The table below lists the minimum direct gap, electron affinity and surface energy of 6 films with (10-10) faces, which I calculated with PBE in VASP 6.6.1.

<table>
<tr><th>crystal</th><th>crystal structure</th><th>film</th><th>minimum direct gap (eV)</th><th>electron affinity (eV)</th><th>surface energy (J/m²)</th></tr>
<tr><td>BaLiBi(10-10)</td><td>P-62m</td><td>7.3 Å</td><td>0.410</td><td>2.4</td><td>0.5</td></tr>
<tr><td>SiSnC2(10-10)</td><td>P6_3mc</td><td>5.8 Å</td><td>0.467</td><td>4.2</td><td>1.5</td></tr>
<tr><td>HfTiC2(10-10)</td><td>R-3m</td><td>3.7 Å</td><td>0.494</td><td>3.4</td><td>2.8</td></tr>
<tr><td>AlSb(10-10)</td><td>wurtzite</td><td>11.4 Å</td><td>1.093</td><td>3.8</td><td>0.5</td></tr>
<tr><td>InSb(10-10)</td><td>wurtzite</td><td>4.1 Å</td><td>1.303</td><td>3.7</td><td>0.3</td></tr>
<tr><td>LuF3(10-10)</td><td>P-3m1</td><td>6.7 Å</td><td>7.119</td><td>2.0</td><td>0.3</td></tr>
</table>

Looking at the surface energies and minimum direct gaps together, a higher surface energy is mostly accompanied by a smaller minimum direct gap. The tendency does not hold for HfTiC2(10-10) and BaLiBi(10-10). The surface energy of HfTiC2(10-10) is higher (2.8 J/m², against 0.5 J/m² for BaLiBi(10-10)). Its minimum direct gap is larger (0.494 eV, against 0.410 eV).